## Band gap and mean nearest-neighbour distance of single layers

Here are 7 single layers with their band gap and mean nearest-neighbour distance. The values come from LDA calculations run in CP2K 2026.2.

\begin{tabular}{lrr}
\hline
crystal & band gap (eV) & mean nearest-neighbour distance (Å) \\
\hline
CuPbO2 & 0.0 & 2.0092 \\
GeSb2Se4 & 0.0 & 2.7456 \\
TiTe2 & 0.0 & 2.7312 \\
GeBi2Te2Se2 & 0.2 & 2.8773 \\
Bi2As2Te5Se & 0.6 & 2.7972 \\
Sc2Sb2Te2SeS3 & 1.4 & 2.6494 \\
ZrAsBr & 1.7 & 2.6533 \\
\hline
\end{tabular}

Sorting by mean nearest-neighbour distance tells little about band gap. The two look unrelated in this set.